## Crystals of two elements: calculated elastic constant C44 and minimum direct gap

The table contains 16 crystals of two elements. For each crystal it shows the elastic constant C44 and minimum direct gap, calculated with PBE in GPAW 26.7.0.

| crystal | C44 (GPa) | minimum direct gap (eV) |
|---|---|---|
| Si7Sn (P-43m) | 64 | 0.2 |
| Ge3As4 (P-43m) | 33 | 0.3 |
| GeS (R3m) | 36 | 0.5 |
| SnC3 (P-4m2) | 127 | 0.6 |
| YN (rock salt) | 125 | 0.6 |
| ZnO (wurtzite) | 37 | 0.7 |
| Na2S (P6_3/mmc) | 18 | 1.7 |
| ZnS (P6_3mc) | 28 | 2.0 |
| K2Se (antifluorite) | 8 | 2.2 |
| Li3As (Fm-3m) | 56 | 2.3 |
| MgSe (rock salt) | 42 | 2.4 |
| MgO (zinc blende) | 81 | 3.5 |
| YBr3 (ReO3 type) | 7 | 3.6 |
| MgS (rock salt) | 54 | 3.6 |
| CaO (rock salt) | 75 | 4.1 |
| KCl (CsCl type) | 5 | 5.1 |

In this table, the minimum direct gap and the elastic constant C44 show no clear relation. The largest minimum direct gap in the table belongs to KCl (5.1 eV), and the smallest to Si7Sn (0.2 eV).